## A table of distance to the site's neighbours and change in volume per atom for point defects in crystals that contain zirconium

Calculations with MACE-MPA-0 in MACE 0.3.16 supply the distance to the site's neighbours and change in volume per atom of 11 point defects in crystals that contain zirconium, which the following table sets side by side.

<table>
<tr><th>crystal</th><th>crystal structure</th><th>defect</th><th>mean distance to neighbours (Å)</th><th>change in volume (%)</th></tr>
<tr><td>Li2ZrTeO6</td><td>R3</td><td>Hg-doped, cell of 40 atoms</td><td>2.2162</td><td>3.14</td></tr>
<tr><td>Zr3CN</td><td>R3c</td><td>S-doped, cell of 30 atoms</td><td>2.4739</td><td>2.50</td></tr>
<tr><td>Zr3HfN4</td><td>Pm-3m</td><td>B-doped, cell of 32 atoms</td><td>2.3267</td><td>0.90</td></tr>
<tr><td>Sr2ZrTiO6</td><td>I4/m</td><td>N-doped, cell of 40 atoms</td><td>2.0026</td><td>0.36</td></tr>
<tr><td>Zr2NbN3</td><td>P-3m1</td><td>C-doped, cell of 24 atoms</td><td>2.2865</td><td>0.35</td></tr>
<tr><td>Sc2ZrAs2S2</td><td>Pmmm</td><td>N-doped, cell of 28 atoms</td><td>2.4351</td><td>0.34</td></tr>
<tr><td>ZrTi2N3</td><td>Immm</td><td>10% Mn</td><td>2.2094</td><td>0.19</td></tr>
<tr><td>Zr2CS</td><td>P6_3/mmc</td><td>25% N</td><td>2.2954</td><td>−0.55</td></tr>
<tr><td>ZrHfO4</td><td>I4_1/a</td><td>Cu-doped, cell of 24 atoms</td><td>1.9604</td><td>−1.00</td></tr>
<tr><td>ZrHfW4</td><td>F-43m</td><td>Cr-doped, cell of 24 atoms</td><td>2.6435</td><td>−1.36</td></tr>
<tr><td>Zr3NbC4</td><td>R-3m</td><td>Ta-doped, cell of 32 atoms</td><td>2.2780</td><td>−1.37</td></tr>
</table>

The distance to the site's neighbours ranges from 1.9604 Å for Cu-doped ZrHfO4 up to 2.6435 Å for Cr-doped ZrHfW4. This set of crystals reveals no clear connection between the distance to the site's neighbours and the change in volume per atom. On average, the distance to the site's neighbours comes to 2.0597 Å for the 3 crystals that contain oxygen and to 2.3686 Å for the rest. Similar distances to the site's neighbours do not guarantee similar changes in volume per atom. Hg-doped Li2ZrTeO6 has 2.2162 Å and 3.14 %, while ZrTi2N3 with 10% Mn has 2.2094 Å and 0.19 %.